### Table of band gap and lattice parameter a for crystals of space group F-43m that contain oxygen

I calculated band gap and lattice parameter a for 11 crystals of space group F-43m that contain oxygen with LDA, using SIESTA. The results are collected in the table below. Measured band gaps are usually larger than those calculated with LDA.

| crystal | band gap (eV) | a (Å) |
|---|---|---|
| Mg4SiSnO8 | 3.186 | 8.31 |
| BeSO4 | 6.120 | 7.06 |
| BaTiSnPbO6 | 2.964 | 8.00 |
| KCaNbWO6 | 0.000 | 7.84 |
| ZrSiO4 | 5.208 | 8.21 |
| BaCaScTaO6 | 3.027 | 8.02 |
| ZnSO4 | 5.093 | 7.73 |
| Ag8SO3 | 0.440 | 9.64 |
| BaSiSO6 | 0.000 | 7.22 |
| TiSiO4 | 4.160 | 7.86 |
| SiSn6O8 | 1.082 | 10.18 |

The largest lattice parameter a in the table belongs to SiSn6O8 (10.18 Å), the smallest to BeSO4 (7.06 Å). No clear connection between the band gap and the lattice parameter a shows up in these results. The 3 crystals that contain tin have a mean lattice parameter a of 8.83 Å. The others have a mean of 7.95 Å.